## Calculated band gap, ionisation energy and electron affinity of films that contain gallium

The following table holds calculated values. It gives the band gap, ionisation energy and electron affinity for 7 films that contain gallium. The calculations used r2SCAN+rVV10 in the unnamed plane-wave code. All structures had already been relaxed with r2SCAN. This is a different method from the one used for the values.

| crystal | crystal structure | film | band gap (eV) | ionisation energy (eV) | electron affinity (eV) |
|---|---|---|---|---|---|
| AlGaO3(010) | Cc | 5.6 Å | 3.71 | 7.4 | 3.6 |
| GaIn3P4(010) | Cm | 8.2 Å | 1.60 | 5.5 | 3.9 |
| Ga2In3As5(11-20) | R3m | 8.4 Å | 1.29 | 5.2 | 3.9 |
| AlGa2InSb4(11-20) | R3m | 8.8 Å | 0.95 | 4.9 | 3.9 |
| Al2GaIn2As5(11-20) | R3m | 8.3 Å | 1.45 | 5.4 | 3.9 |
| Al2Ga2AsP3(010) | Cm | 5.9 Å | 0.71 | 5.7 | 5.0 |
| GaInAg2Se4(100) | I-4 | 15.0 Å | 0.65 | 5.9 | 5.2 |

In this table, the ionisation energy and the band gap show no clear relation. The ionisation energy ranges from 4.9 eV for AlGa2InSb4(11-20) to 7.4 eV for AlGaO3(010).